For 6 crystals of space group Cm that contain oxygen, the table gives the band gaps as calculated with optB86b-vdW in VASP. The structures used here are those relaxed with PBEsol. The mean atomic mass requires no calculation beyond the formula.

| crystal | mean atomic mass (u) | band gap (eV) |
|---|---|---|
| Li4SiGeO6 | 19 | 4.279 |
| AlGaO3 | 29 | 3.343 |
| Al2GaInO6 | 33 | 2.796 |
| AlInO3 | 38 | 1.844 |
| TaNb3O10 | 44 | 1.615 |
| Ta3NbO10 | 57 | 1.925 |

A higher mean atomic mass generally goes with a smaller band gap. Compare Ta3NbO10 with AlInO3: the mean atomic mass is 57 u and 38 u, so Ta3NbO10 has the higher mean atomic mass. The band gap of Ta3NbO10 (1.925 eV) is nevertheless larger than that of AlInO3 (1.844 eV).